### Data on degree of spin polarisation near the Fermi level, maximum atomic spin moment and formation energy for crystals of three elements

This table contains calculated degree of spin polarisation near the Fermi level, maximum atomic spin moment and formation energy for 6 crystals of three elements. Method: PBE. Program: VASP 6.6.1.

```
crystal   structure  degree of spin polarisation (%)  max. spin moment of an atom (μB)  formation energy (eV/atom)
FeNi2Rh        Pmm2                             9.96                               3.0                     −0.0602
Fe3RuN           C2                            29.89                               2.5                      0.2055
CoCu5Ag2       P3m1                            37.18                               1.7                      0.1602
Co4Ni3Cu      P-4m2                            71.69                               1.7                      0.0474
SmGa3Ag       I-4m2                            81.31                               5.4                     −0.4375
Mg3CuO4        C2/m                            99.71                               0.6                     −2.1183
```

The table shows a tendency for the degree of spin polarisation near the Fermi level to be lower in crystals whose formation energy is higher. An exception is CoCu5Ag2: its formation energy is higher than that of FeNi2Rh (0.1602 eV/atom against −0.0602 eV/atom), but its degree of spin polarisation near the Fermi level is higher (37.18 % against 9.96 %). The formation energy is highest for Fe3RuN (0.2055 eV/atom) and lowest for Mg3CuO4 (−2.1183 eV/atom).